**Results for crystals of space group Pmma: formation energy and lattice parameter b**

We calculate formation energy and lattice parameter b for 12 crystals of space group Pmma with WC, running SIESTA, and list the results below. Unlike the other columns, the mean atomic mass is read off the formula rather than computed.

| crystal | formation energy (eV/atom) | mean atomic mass (u) | b (Å) |
|---|---|---|---|
| HgTe2I | -0.20 | 146 | 4.2325 |
| AuTe2I | -0.13 | 145 | 4.1245 |
| SbTe2I | -0.18 | 126 | 4.2703 |
| Pb2SO | -0.71 | 116 | 3.8150 |
| AsTe2I | -0.09 | 114 | 4.0185 |
| HfTiSiGe | -0.50 | 82 | 3.7907 |
| Ba2SO | -2.43 | 81 | 4.0511 |
| ZrTiGe2 | -0.59 | 71 | 3.8292 |
| HfWO5 | -2.83 | 63 | 3.8168 |
| Sr2SO | -2.47 | 56 | 3.8326 |
| TiWO4 | -2.51 | 49 | 3.8377 |
| Ca2SO | -2.49 | 32 | 3.6065 |

We see a general tendency for a higher formation energy to go with a higher mean atomic mass. AsTe2I and HgTe2I do not fit the tendency. With the higher formation energy (-0.09 eV/atom against -0.20 eV/atom), AsTe2I still has the lower mean atomic mass (114 u against 146 u). Averaged over the 6 crystals that contain oxygen, the formation energy is -2.24 eV/atom, against -0.28 eV/atom for the rest. For the formation energy, AsTe2I leads the table with -0.09 eV/atom, and HfWO5 comes last with -2.83 eV/atom. The formation energy climbs steadily down the group: Ca2SO -2.49 eV/atom, Sr2SO -2.47 eV/atom, Ba2SO -2.43 eV/atom. Only one element differs between neighbours.